Crystals of space group Pmm2 that contain aluminium: band gaps

Below are calculated values of band gaps for 10 crystals of space group Pmm2 that contain aluminium. The calculations used LAK in VASP 6.6.1. The geometries used here come from an earlier relaxation with PBE. The mean atomic mass is not a calculated result. It follows from the formula.

| crystal | band gap (eV) | mean atomic mass (u) |
|---|---|---|
| LuTiNbAl | 0.00 | 86 |
| LuZrNbAl | 0.00 | 97 |
| Zn3Al2Pd3 | 0.00 | 71 |
| LuHfNbAl | 0.00 | 118 |
| TiNbAl4CuRu | 0.00 | 52 |
| AlGa2InSb4 | 0.32 | 96 |
| AlIn3Sb4 | 0.45 | 107 |
| AlInSbAs | 0.68 | 85 |
| AlIn3As4 | 0.79 | 84 |
| AlIn3N4 | 0.80 | 53 |

Knowing the band gap of a crystal in this table says little about its mean atomic mass.